**Density and volume per atom for a set of crystals of space group Imm2**

This table summarises the density and volume per atom of 11 crystals of space group Imm2. The values are not measured but were calculated with PBE in SIESTA. The mean atomic mass given in the table is not a result of the calculations but follows directly from the formula.

```
crystal       density (g/cm³)  mean atomic mass (u)  volume per atom (Å³)
IrRu3                    14.7                   124                  13.9
Si5C                      2.5                    25                  16.8
ZrHfW2Mo2                12.4                   138                  18.5
ScAlInN3                  5.6                    38                  11.2
NbMoN2                    8.5                    54                  10.6
Hf2Ti3SiCN3               7.4                    58                  13.0
Co2Ni2RuSi10              5.0                    41                  13.6
BaZrSi2Ge2                5.2                    72                  22.8
Si2GeSnC2                 4.9                    45                  15.5
NbNiPt                   13.0                   116                  14.7
CoNiMoSi6                 5.0                    42                  14.1
```

The density is highest for IrRu3, at 14.7 g/cm³, and lowest for Si5C, at 2.5 g/cm³. The table shows a broad tendency for the density to follow the mean atomic mass: where the mean atomic mass is higher, the density is usually higher too. Si2GeSnC2 departs from this tendency. Its mean atomic mass is higher than that of ScAlInN3 (45 u against 38 u), yet its density is lower (4.9 g/cm³ against 5.6 g/cm³). The lower density of Si2GeSnC2 relative to ScAlInN3, despite its heavier atoms, follows from its volume per atom of 15.5 Å³, compared with 11.2 Å³. Density being mean atomic mass over volume per atom, no further explanation is required. The 6 crystals that contain silicon have a mean density of 5.0 g/cm³, compared with 10.8 g/cm³ for the remainder.